**Table of minimum optical phonon frequency, elastic constant C33, elastic constant C12 and mean nearest-neighbour distance for crystals of space group I-4m2**

The minimum optical phonon frequency, elastic constant C33, elastic constant C12 and mean nearest-neighbour distance listed here for 13 crystals of space group I-4m2 are calculated values (MACE-MPA-0+D3(BJ), MACE).

| crystal | min. optical phonon at Γ (cm⁻¹) | C33 (GPa) | C12 (GPa) | mean nearest-neighbour distance (Å) |
|---|---|---|---|---|
| ZnHg4Te5 | 18 | 51.8 | 22 | 2.787 |
| Si4SnC5 | 126 | 332.1 | 31 | 1.920 |
| Ge2CO2 | 166 | 101.3 | 33 | 1.863 |
| In5SbAs2P2 | 40 | 76.2 | 35 | 2.624 |
| CdHg4S5 | 19 | 62.5 | 35 | 2.559 |
| AlGa4P5 | 72 | 123.4 | 42 | 2.356 |
| Pb2CO2 | 29 | 117.0 | 70 | 2.189 |
| Mg2Zn3O5 | 94 | 135.7 | 74 | 1.979 |
| ScTaSi2O8 | 141 | 465.8 | 83 | 1.710 |
| RbScH4 | −233 | 108.6 | 94 | 2.085 |
| LuTaO4 | 68 | 208.9 | 97 | 2.014 |
| ZrHfO4 | 109 | 202.4 | 106 | 2.079 |
| ZrGeO4 | 137 | 238.8 | 112 | 1.943 |

In this table, a higher elastic constant C33 usually comes with a smaller mean nearest-neighbour distance. The tendency fails for ZrHfO4 compared with Ge2CO2. Its elastic constant C33 is higher (202.4 GPa against 101.3 GPa), but its mean nearest-neighbour distance is larger (2.079 Å against 1.863 Å). ScTaSi2O8 has the highest elastic constant C33 in the table (465.8 GPa), and ZnHg4Te5 has the lowest elastic constant C33 (51.8 GPa). Negative entries in the phonon table mark imaginary frequencies. They show that the structure is not stable as given.